**Calculated formation energy, volume per atom and density of crystals that contain tin**

Listed below are the formation energy, volume per atom and density of 20 crystals that contain tin, as calculated with PBEsol in VASP 6.6.1. Of the listed quantities, only the mean atomic mass is not a calculated result, since the formula fixes it.

| crystal | formation energy (eV/atom) | mean atomic mass (u) | volume per atom (Å³) | density (g/cm³) |
|---|---|---|---|---|
| Ti4GeSnO12 (C2) | -2.53 | 31.93 | 17.755 | 2.99 |
| SiGeSn2O8 (Cmmm) | -1.95 | 38.84 | 10.361 | 6.23 |
| TiSn3O8 (P3m1) | -1.71 | 44.33 | 27.668 | 2.66 |
| CdGe2SnO7 (C2) | -1.64 | 44.40 | 12.950 | 5.69 |
| ZnCu2SnO4 (I-4) | -0.96 | 46.90 | 12.756 | 6.10 |
| BaSr3Sn4O12 (Pmm2) | -2.33 | 53.35 | 13.528 | 6.55 |
| HfGe2SnO6 (P4/mmm) | -1.68 | 53.85 | 13.107 | 6.82 |
| Si3GeSn (R3m) | 0.10 | 55.12 | 23.176 | 3.95 |
| CaNbSnPbO6 (F-43m) | -2.10 | 55.49 | 13.227 | 6.97 |
| Si4Ge3Sn (Pm) | 0.07 | 56.12 | 22.514 | 4.14 |
| ZrSnS4 (I-4) | -0.73 | 56.36 | 27.861 | 3.36 |
| CaHfSnPbO6 (Pmm2) | -2.45 | 64.05 | 13.640 | 7.80 |
| Zn3SnO (Pm-3m) | -0.15 | 66.17 | 15.545 | 7.07 |
| Mg2SnPb2S5 (R3m) | -0.85 | 74.20 | 22.027 | 5.59 |
| MgSn3 (Cmmm) | -0.08 | 95.11 | 24.983 | 6.32 |
| CuPd2Sn (P4/mmm) | -0.40 | 98.77 | 15.081 | 10.88 |
| Zn3SnTe4 (Pm-3m) | -0.16 | 103.16 | 24.807 | 6.91 |
| TaCo2Sn (Heusler) | -0.18 | 104.38 | 14.030 | 12.35 |
| CoAu2Sn (Heusler) | 0.21 | 142.90 | 16.651 | 14.25 |
| SnPb (P2/c) | 0.06 | 162.95 | 29.090 | 9.30 |

A higher mean atomic mass usually goes with a higher formation energy in this table, with some exceptions. One exception is CaHfSnPbO6: its mean atomic mass is higher than that of ZnCu2SnO4 (64.05 u against 46.90 u), yet its formation energy is lower, at -2.45 eV/atom against -0.96 eV/atom. For the crystals that contain oxygen, 10 in number, the mean formation energy is -1.75 eV/atom. The rest come to -0.20 eV/atom. The highest formation energy in the table belongs to CoAu2Sn, at 0.21 eV/atom, and the lowest to Ti4GeSnO12, at -2.53 eV/atom.